Table of volume per atom, density and band gap for crystals that contain chlorine

Calculations with WC in SIESTA 5.4.2 were carried out for 18 crystals that contain chlorine, and the resulting volume per atom, density and band gap are collected in the table.

| crystal | structure | volume per atom (Å³) | density (g/cm³) | band gap (eV) |
|---|---|---|---|---|
| KCl | rock salt | 30.34 | 2.0 | 5.3 |
| K4NaCl5 | R-3m | 29.02 | 2.0 | 5.1 |
| KNa3Cl4 | Pm-3m | 24.92 | 2.1 | 4.8 |
| LiCl | rock salt | 16.39 | 2.1 | 6.5 |
| NaCl | rock salt | 22.28 | 2.2 | 5.1 |
| CaCl2 | rutile | 28.06 | 2.2 | 5.2 |
| K2Na2AsCl | Pmn2_1 | 29.27 | 2.2 | 0.0 |
| K3GaCl6 | Fm-3m | 28.62 | 2.3 | 3.4 |
| Rb2K3Cl5 | C2/m | 26.78 | 2.9 | 5.2 |
| Na2CuCl3 | P-3m1 | 19.77 | 3.0 | 1.9 |
| CsKICl | P4/mmm | 45.16 | 3.1 | 4.2 |
| Li2LuCl5 | I4/m | 22.57 | 3.4 | 4.5 |
| KNaWCl6 | F-43m | 24.34 | 3.5 | 0.0 |
| KCuWCl6 | F-43m | 23.12 | 4.0 | 0.0 |
| Sr2H2BrCl | P4mm | 20.06 | 4.0 | 3.9 |
| Li2Ta2P3Cl3 | Amm2 | 17.94 | 5.3 | 0.0 |
| AgCl | rock salt | 20.53 | 5.8 | 0.9 |
| NaAuCl2 | P4/mmm | 20.82 | 5.8 | 0.0 |

The series LiCl 6.5 eV, NaCl 5.1 eV, KCl 5.3 eV differs only in one element, taken from successive rows of the same group. No steady trend in band gap is found along it. A higher density mostly goes together with a smaller band gap in this table. A counterexample is given by Li2LuCl5 and K2Na2AsCl. Although Li2LuCl5 has the higher density (3.4 g/cm³ against 2.2 g/cm³), a larger band gap is obtained for it (4.5 eV against 0.0 eV). Likewise, for Rb2K3Cl5 and KNa3Cl4 the density is higher for Rb2K3Cl5 (2.9 g/cm³ against 2.1 g/cm³), while the band gap of Rb2K3Cl5 is larger (5.2 eV against 4.8 eV).